This page collects calculated values of band gap and lattice parameter a for 12 crystals of the CdI2 type. All calculations were carried out in VASP with PBE+rVV10L.

```
crystal  band gap (eV)   a (Å)
Nb2C             0.000  3.1280
MoSe2            0.000  3.2792
TiSe2            0.000  3.5221
MgCl2            5.442  3.6420
SnS2             1.380  3.6846
HfSe2            0.378  3.7436
ZrSe2            0.219  3.7714
PtSe2            0.000  3.7866
MgBr2            4.264  3.8474
HfTe2            0.000  3.9296
RhTe2            0.000  3.9393
MgI2             3.494  4.1645
```

In this set of crystals, the lattice parameter a shows no clear dependence on the band gap. Among the crystals listed, MgI2 has the largest lattice parameter a, at 4.1645 Å, while Nb2C has the smallest, at 3.1280 Å. Replacing one element by the next one down its group raises the lattice parameter a at each step: MgCl2 3.6420 Å, MgBr2 3.8474 Å, MgI2 4.1645 Å.